# Results for point defects in crystals that contain silicon: substitution energy and distance to the site's neighbours

The table below lists substitution energy and distance to the site's neighbours for 9 point defects in crystals that contain silicon, all calculated with SevenNet-l3i5+D3(BJ) in SevenNet.

```json
[
  {"crystal": "LuScSi2O7", "crystal structure": "C2", "defect": "N-doped, cell of 33 atoms", "substitution energy (eV)": 5.18, "mean distance to neighbours (Å)": 1.69},
  {"crystal": "Si3Ge3N8", "crystal structure": "Pm", "defect": "Ce-doped, cell of 28 atoms", "substitution energy (eV)": 2.59, "mean distance to neighbours (Å)": 2.13},
  {"crystal": "ScSiSe3", "crystal structure": "–", "defect": "Tl-doped, sheet, cell of 40 atoms", "substitution energy (eV)": 1.37, "mean distance to neighbours (Å)": 2.62},
  {"crystal": "HfSiO4", "crystal structure": "I4_1/amd", "defect": "Zr-doped, cell of 36 atoms", "substitution energy (eV)": 0.65, "mean distance to neighbours (Å)": 2.21},
  {"crystal": "Si2SnC3", "crystal structure": "Imm2", "defect": "B-doped, cell of 30 atoms", "substitution energy (eV)": 0.63, "mean distance to neighbours (Å)": 1.99},
  {"crystal": "Y2SiGeO7", "crystal structure": "Cm", "defect": "Cl-doped, cell of 33 atoms", "substitution energy (eV)": 3.77, "mean distance to neighbours (Å)": 2.13},
  {"crystal": "TiSi3O8", "crystal structure": "Immm", "defect": "P-doped, cell of 36 atoms", "substitution energy (eV)": 8.53, "mean distance to neighbours (Å)": 2.21},
  {"crystal": "SnSiO4", "crystal structure": "Cmmm", "defect": "N-doped, cell of 24 atoms", "substitution energy (eV)": 4.59, "mean distance to neighbours (Å)": 1.99},
  {"crystal": "Si5SnC6", "crystal structure": "Cm", "defect": "Al-doped, cell of 48 atoms", "substitution energy (eV)": -2.02, "mean distance to neighbours (Å)": 1.98}
]
```

Sorting the table by substitution energy does not bring the distance to the site's neighbours into any clear order. The distance to the site's neighbours runs from 1.69 Å for N-doped LuScSi2O7 up to 2.62 Å for Tl-doped ScSiSe3. All defects here are neutral. Their energies refer to atoms exchanged with the pure elements.